I calculated the elastic constant C13 and transverse speed of sound of 16 crystals of four elements with PET-MAD-S 1.6 in UPET 0.3.1, and the table below lists the results.

| crystal | structure | C13 (GPa) | transverse speed of sound (km/s) |
|---|---|---|---|
| BaZnPdSb2 | P4/nmm | 46.4 | 1.9 |
| AlCuSeS | P-4 | 61.7 | 2.7 |
| ZrTaCN | P4/mmm | 64.4 | 3.7 |
| Cs2TiAg2Te4 | P4_2/mcm | 14.2 | 1.4 |
| AlIn2SbAs2 | P3m1 | 32.5 | 2.2 |
| Zr2TaSiC4 | P3m1 | 117.0 | 3.4 |
| ZrHf2NbN4 | P-6m2 | 87.0 | 4.0 |
| Nb5MoB3C3 | P3m1 | 271.7 | 3.6 |
| Zr2Hf2C3N | R-3m | 124.5 | 4.0 |
| Mg5HgTe4Se2 | P3m1 | 26.8 | 1.7 |
| Ti4MoC2N3 | R3m | 175.8 | 4.9 |
| Zn2AlAgS4 | I-42m | 59.8 | 2.5 |
| AlGa4As2P3 | R3m | 33.4 | 3.2 |
| GaInSbAs | R3m | 26.4 | 2.2 |
| Ta2Nb5VN8 | P3m1 | 196.9 | 2.2 |
| Al5Sb2As2P | R3m | 32.2 | 3.0 |

- The elastic constant C13 ranges from 14.2 GPa for Cs2TiAg2Te4 to 271.7 GPa for Nb5MoB3C3.
- As a rule, a higher transverse speed of sound goes with a higher elastic constant C13 in this table.
- An exception I find is ZrTaCN, whose transverse speed of sound (3.7 km/s) is higher than that of Ta2Nb5VN8 (2.2 km/s) while its elastic constant C13 (64.4 GPa) is lower than that of Ta2Nb5VN8 (196.9 GPa).
- Mean elastic constant C13: 185.2 GPa over the 3 crystals that contain niobium, 62.7 GPa over the rest.